## Project table of crystals of space group Pm that contain boron with density of states near the Fermi level, formation energy and lattice parameter b

This table holds the density of states near the Fermi level, formation energy and lattice parameter b for 6 crystals of space group Pm that contain boron. None of it is measured: the numbers were computed with PBE, using GPAW.

\begin{tabular}{lrrr}
\hline
crystal & DOS within 0.2 eV of the Fermi level (states/eV per atom) & formation energy (eV/atom) & b (Å) \\
\hline
Fe3CoB4 & 0.7 & -0.3516 & 2.9721 \\
Fe3NiB4 & 0.6 & -0.3351 & 2.9567 \\
Ti3NbB4 & 0.5 & -0.8320 & 3.0696 \\
FeCo2NiB4 & 0.3 & -0.3547 & 3.0339 \\
AgB3P3 & 0.2 & 0.1781 & 4.2936 \\
AuB3P3 & 0.2 & 0.1563 & 4.1839 \\
\hline
\end{tabular}

The density of states near the Fermi level and the lattice parameter b mostly move in opposite directions here, with a few crystals out of step. For Fe3CoB4 and Fe3NiB4 the rule breaks down. The density of states near the Fermi level is 0.7 states/eV per atom for Fe3CoB4 and 0.6 states/eV per atom for Fe3NiB4, while the lattice parameter b is 2.9721 Å for Fe3CoB4 and 2.9567 Å for Fe3NiB4, so the lattice parameter b of Fe3CoB4 is larger.